For this exercise we computed the volume per atom, band gap and lattice parameter b of 6 crystals of space group Pnma that contain hydrogen with r2SCAN, using VASP 6.6.1, and collected the results in the following table.

```
crystal,volume per atom (Å³),band gap (eV),b (Å)
BaH2,18.4,3.283,4.146
PbHBrO,19.2,3.603,4.105
SrH2,14.9,3.632,3.844
CaH2,11.8,3.510,3.559
MgH2,8.1,2.458,3.108
MnHO2,8.8,0.271,2.897
```

If you plot the volume per atom against the lattice parameter b, most points follow a rising trend, so a larger lattice parameter b usually means a larger volume per atom. Contrary to this tendency, BaH2 has a larger lattice parameter b than PbHBrO (4.146 Å against 4.105 Å), while its volume per atom is smaller (18.4 Å³ against 19.2 Å³). As for the lattice parameter b, the two ends of the range are marked by BaH2 with 4.146 Å and by MnHO2 with 2.897 Å.